For this exercise we took 6 crystals of space group Fd-3m that contain nitrogen and calculated their lattice parameter a and density with SevenNet-l3i5+D3(BJ), using SevenNet 0.13.0. The results are in the table. Unlike the other columns, the mean atomic mass needed no calculation. We worked it out from the formula.

```
crystal  a (Å)  density (g/cm³)  mean atomic mass (u)
Ge3N4     8.26             6.45                 39.13
ScInN2    9.17             6.48                 46.95
Si3N4     7.74             4.01                 20.04
Sn3N4     9.08             7.32                 58.88
Hf3N4     9.01            10.73                 84.50
Zr3N4     9.15             5.72                 47.10
```

Of all the crystals, Hf3N4 had the highest density (10.73 g/cm³), while Si3N4 had the lowest (4.01 g/cm³). When we sorted the crystals by density, the mean atomic mass mostly rose along with it: where the density was higher, the mean atomic mass was usually higher too. The trend breaks for Ge3N4 and Zr3N4. Although the density of Ge3N4 is higher (6.45 g/cm³, compared with 5.72 g/cm³ for Zr3N4), the mean atomic mass of Ge3N4 is lower (39.13 u, compared with 47.10 u). At first it may seem odd that Zr3N4 was less dense than Ge3N4 while having heavier atoms. The explanation was the space each atom occupied, 13.68 Å³ for Zr3N4 against 10.07 Å³ for Ge3N4. Density is mean atomic mass divided by volume per atom, and here the volume won. For the series Si3N4 4.01 g/cm³, Ge3N4 6.45 g/cm³, Sn3N4 7.32 g/cm³, we replaced one element by the next one down its group. The density went up at every step.